The electron affinity and minimum direct gap of films that contain chlorine

For 9 films that contain chlorine, the table gives the electron affinity and minimum direct gap as calculated with r2SCAN in the unnamed plane-wave code.

| crystal | crystal structure | film | electron affinity (eV) | minimum direct gap (eV) |
|---|---|---|---|---|
| Li2ClF(11-20) | P3m1 | 7.1 Å | 1.2 | 6.38 |
| KCl(110) | – | 11 Å, K at the surface | 1.0 | 5.10 |
| Cs4TlCl5(110) | I4 | 7.6 Å | 0.7 | 4.48 |
| Cs2TeCl6(111) | Fm-3m | 6.0 Å | 3.2 | 3.27 |
| K3Ag2Cl5(110) | – | 11 Å, Ag at the surface | 4.4 | 2.91 |
| Na3Ag2Cl5(010) | Immm | 8.3 Å | 2.8 | 2.76 |
| AgCl(001) | rock salt | 11.1 Å | 4.1 | 2.73 |
| CuCl(110) | zinc blende | 11.2 Å | 3.7 | 1.89 |
| Cd2PCl(11-20) | R3m | 6.5 Å | 3.8 | 1.70 |

Where the electron affinity is larger, the minimum direct gap is mostly smaller. An exception is K3Ag2Cl5(110): its electron affinity is larger than that of CuCl(110) (4.4 eV against 3.7 eV), yet its minimum direct gap is larger (2.91 eV against 1.89 eV). At the extremes of minimum direct gap stand Li2ClF(11-20) with 6.38 eV and Cd2PCl(11-20) with 1.70 eV.